**Potassium vacancies and their maximum gap near the Fermi level and maximum atomic spin moment**

Below are the maximum gap near the Fermi level and maximum atomic spin moment of 9 potassium vacancies. All values were calculated with PBEsol using VASP.

| crystal | crystal structure | defect | max. gap near the Fermi level (eV) | max. spin moment of an atom (μB) |
|---|---|---|---|---|
| K2NiO2 | I4/mmm | K vacancy, −1% biaxial strain in the (001) plane, cell of 24 atoms | 0.54 | 1.28 |
| K4ZnAs2 | R-3m | K vacancy (10-fold site), cell of 27 atoms | 0.78 | 0.06 |
| K3Sb | Fm-3m | K vacancy (next to 8 K), cell of 31 atoms | 0.82 | 0.04 |
| KNiPS4 | P4_2/mnm | K vacancy, cell of 27 atoms | 0.96 | 0.18 |
| KYSO | Pmm2 | K vacancy, cell of 31 atoms | 1.27 | 0.26 |
| K4ICl3 | Pm-3m | K vacancy (next to 4 Cl and 2 I), cell of 31 atoms | 3.24 | 0.28 |
| K3TaO8 | I-42m | K vacancy (4-fold site), cell of 23 atoms | 3.27 | 0.09 |
| KNaTiO3 | C2/c | K vacancy, cell of 35 atoms | 3.63 | 0.07 |
| K3ZnH5 | I4/mcm | K vacancy (10-fold site), cell of 35 atoms | 3.66 | 0.07 |

Put side by side, the maximum atomic spin moment and maximum gap near the Fermi level values show no clear pattern. None of the other crystals reaches the maximum gap near the Fermi level of the K vacancy in K3ZnH5, which is 3.66 eV, and none goes below that of the K vacancy in K2NiO2, which is 0.54 eV.